### Results for films that contain antimony: electron affinity, surface energy, band gap and ionisation energy

Each of the 13 films that contain antimony below was calculated with PBE in Quantum ESPRESSO, and the table gives the resulting electron affinity, surface energy, band gap and ionisation energy.

| crystal | crystal structure | film | electron affinity (eV) | surface energy (J/m²) | band gap (eV) | ionisation energy (eV) |
|---|---|---|---|---|---|---|
| Al2Ga3Sb5(11-20) | R3m | 4.4 Å | 3.8 | 0.40 | 1.11 | 4.944 |
| BiSb3Te4S2(010) | Cm | 8.3 Å | 4.0 | 0.19 | 1.09 | 5.052 |
| Al3Ga3Sb3As2P(10-10) | P31m | 12.5 Å | 4.1 | 0.42 | 0.65 | 4.707 |
| Al4GaSb2As3(11-20) | R3m | 6.3 Å | 4.9 | 0.60 | 0.22 | 5.091 |
| AlGaIn2Sb4(11-20) | R3m | 4.6 Å | 3.8 | 0.32 | 1.12 | 4.897 |
| Al2Ga3Sb2As3(100) | I-4m2 | 8.4 Å | 4.1 | 0.52 | 0.72 | 4.777 |
| Al3GaSb4(11-20) | R3m | 4.4 Å | 3.7 | 0.43 | 1.35 | 5.055 |
| SrZn2Sb2(11-20) | P-3m1 | 6.8 Å | 3.2 | 0.43 | 0.58 | 3.816 |
| In5Sb3As2(100) | I-4m2 | 9.2 Å | 4.1 | 0.37 | 0.57 | 4.624 |
| AlInSbP(11-20) | P3m1 | 4.3 Å | 3.7 | 0.26 | 1.54 | 5.273 |
| In2SbP(11-20) | R3m | 8.9 Å | 4.0 | 0.35 | 0.84 | 4.840 |
| GaInSbAs(11-20) | P3m1 | 4.4 Å | 3.6 | 0.32 | 1.56 | 5.190 |
| Al2Ga3Sb3As2(11-20) | R3m | 6.4 Å | 4.7 | 0.52 | 0.20 | 4.873 |

The band gap ranges from 0.20 eV for Al2Ga3Sb3As2(11-20) up to 1.56 eV for GaInSbAs(11-20). The electron affinity and the band gap tend to run against each other. A larger electron affinity usually comes with a smaller band gap. One case against the tendency: Al2Ga3Sb5(11-20) has an electron affinity of 3.8 eV and SrZn2Sb2(11-20) one of 3.2 eV, but the band gap of Al2Ga3Sb5(11-20) (1.11 eV) is larger than that of SrZn2Sb2(11-20) (0.58 eV). The mean band gap is 0.65 eV for the 6 crystals that contain arsenic and 1.09 eV for those that do not.